Calculated maximum atomic spin moments of crystals that contain chromium

For 13 crystals that contain chromium, the maximum atomic spin moments were calculated with WC using GPAW 26.7.0, and the results are collected in the following table. All calculations start from structures relaxed earlier with PBEsol. Derived from the formula alone, the mean atomic mass is not a calculated result.

| crystal | structure | max. spin moment of an atom (μB) | mean atomic mass (u) |
|---|---|---|---|
| HfCr2N3 | I4/mmm | 2.43 | 54.08 |
| CrFeSiGe | P2_1 | 0.66 | 52.14 |
| Cr2HgS4 | spinel | 2.69 | 61.83 |
| TiCr3N4 | Pm-3m | 2.21 | 32.49 |
| HfCrCN | Cm | 1.95 | 64.13 |
| NbCrSiC | R3m | 0.20 | 46.25 |
| ZrHfCrN3 | P3m1 | 1.88 | 60.62 |
| SrCrO3 | cubic perovskite | 1.53 | 37.52 |
| ZrHfCrN3 | I4mm | 2.41 | 60.62 |
| TiCrCN | Cm | 1.66 | 31.47 |
| Ta2CrC3 | P-3m1 | 1.62 | 74.99 |
| Zn2CrGe2 | Imm2 | 1.96 | 65.60 |
| CrCuS2 | R3m | 2.65 | 44.92 |

Of all the entries, Cr2HgS4 reaches the largest maximum atomic spin moment and NbCrSiC the smallest maximum atomic spin moment, at 2.69 μB and 0.20 μB respectively. Judging from these values, mean atomic mass and maximum atomic spin moment are not related in any evident manner. The 4 crystals that contain carbon have a mean maximum atomic spin moment of 1.36 μB, the others one of 2.05 μB.